Values of electron affinity, ionisation energy and minimum direct gap are given for 10 films that contain titanium. They were obtained from HSE06 calculations run in VASP. Structures: relaxed with r2SCAN prior to these calculations.

```
crystal         crystal structure    film  electron affinity (eV)  ionisation energy (eV)  minimum direct gap (eV)
ZrTiO4(001)                  C2/m   7.2 Å                    2.73                     7.2                      4.6
Sr2ZrTiO6(100)               I4/m   8.4 Å                    2.52                     7.0                      4.5
HfTiO4(010)              P2_12_12   7.6 Å                    3.35                     7.5                      4.2
TiO2(010)                    Pbca  13.8 Å                    4.95                     8.8                      3.8
TiGeO4(001)                P2_1/c   9.8 Å                    4.28                     7.9                      3.6
TiSnS4(110)                  Imma  10.0 Å                    5.10                     6.8                      1.7
HfTiSe4(010)               P2_1/m   7.7 Å                    4.91                     6.5                      1.7
HfTiS4(010)                  Cmmm   8.4 Å                    5.48                     6.8                      1.3
TiRuTe(110)          half-Heusler  10.7 Å                    3.50                     4.4                      0.9
TiRhAs(110)          half-Heusler   6.2 Å                    3.85                     4.1                      0.3
```

Crystals with a higher ionisation energy tend to have a larger minimum direct gap. An exception is TiO2(010): its ionisation energy is higher than that of ZrTiO4(001) (8.8 eV against 7.2 eV), yet its minimum direct gap is smaller (3.8 eV against 4.6 eV). The minimum direct gap ranges from 0.3 eV for TiRhAs(110) to 4.6 eV for ZrTiO4(001). Mean minimum direct gap: 4.1 eV for the 5 crystals that contain oxygen, 1.2 eV for the rest.